## Table of minimum optical phonon frequency and maximum zone-centre phonon frequency without LO shift for crystals of space group Pmm2

For 15 crystals of space group Pmm2 I computed the minimum optical phonon frequency and maximum zone-centre phonon frequency without LO shift with PET-OMAD-S. The calculations were carried out in UPET, and the table summarizes the results.

| crystal | min. optical phonon at Γ (cm⁻¹) | max. phonon at Γ, no LO shift (cm⁻¹) |
|---|---|---|
| In3Ag3BiSb | 17 | 159.33 |
| Cd7Pd | 35 | 167.97 |
| AgPtW2 | 57 | 209.96 |
| Ge2SnPb | 34 | 225.49 |
| AgIrRu2 | 43 | 251.04 |
| TiTaGe2 | 88 | 320.19 |
| ZrHfSiGe | −59 | 340.55 |
| HfTi2VSi4 | 71 | 413.58 |
| NbW3Si4 | 97 | 440.07 |
| HfW3Si4 | 52 | 442.67 |
| GePb6C5 | 41 | 551.16 |
| GaInSbN | 62 | 552.11 |
| InBAsP | 96 | 631.50 |
| Zr3Ti3C2N4 | 132 | 672.12 |
| Si2SnC | 127 | 679.75 |

The minimum optical phonon frequency ranges from −59 cm⁻¹ for ZrHfSiGe to 132 cm⁻¹ for Zr3Ti3C2N4. The minimum optical phonon frequency and the maximum zone-centre phonon frequency without LO shift broadly go together in this table. A higher minimum optical phonon frequency usually comes with a higher maximum zone-centre phonon frequency without LO shift.

An exception is TiTaGe2: its minimum optical phonon frequency of 88 cm⁻¹ is higher than that of GePb6C5 (41 cm⁻¹), but its maximum zone-centre phonon frequency without LO shift is lower, 320.19 cm⁻¹ compared with 551.16 cm⁻¹. Averaged over the 3 crystals that contain carbon, the minimum optical phonon frequency is 100 cm⁻¹. For the other crystals the mean is 49 cm⁻¹.

In the phonon table, I list imaginary frequencies as negative numbers. Any negative entry therefore indicates that the structure is not stable in this form.